# Sheets that contain hafnium: energy above the bulk and layer spacing

This table brings together 10 sheets that contain hafnium and their energy above the bulk and layer spacing. The numbers come from PBE+D3(BJ) calculations run in VASP.

```
crystal           form  energy above the bulk (J/m²)  layer spacing (Å)
Hf2TeSe2S     2 layers                          0.42               6.32
Hf2TeSeS2     2 layers                          0.43               6.18
ZrHfTeSe3     3 layers                          0.46               6.28
Hf3Te3Se2S    2 layers                          0.47               6.37
Zr2Hf2Te3Se5  2 layers                          0.47               6.35
Hf4TiSe10     2 layers                          0.47               6.06
HfTiS4        3 layers                          0.48               5.66
HfTeSe        3 layers                          0.48               6.39
HfTiSe2S2     3 layers                          0.49               5.86
HfTe2         5 layers                          0.56               6.60
```

In this table, the energy above the bulk and the layer spacing show no clear relation to each other. Looking down the layer spacing column, the largest value belongs to HfTe2 (6.60 Å) and the smallest to HfTiS4 (5.66 Å). The mean layer spacing is 6.36 Å among the 7 crystals that contain tellurium, compared with 5.86 Å among the rest.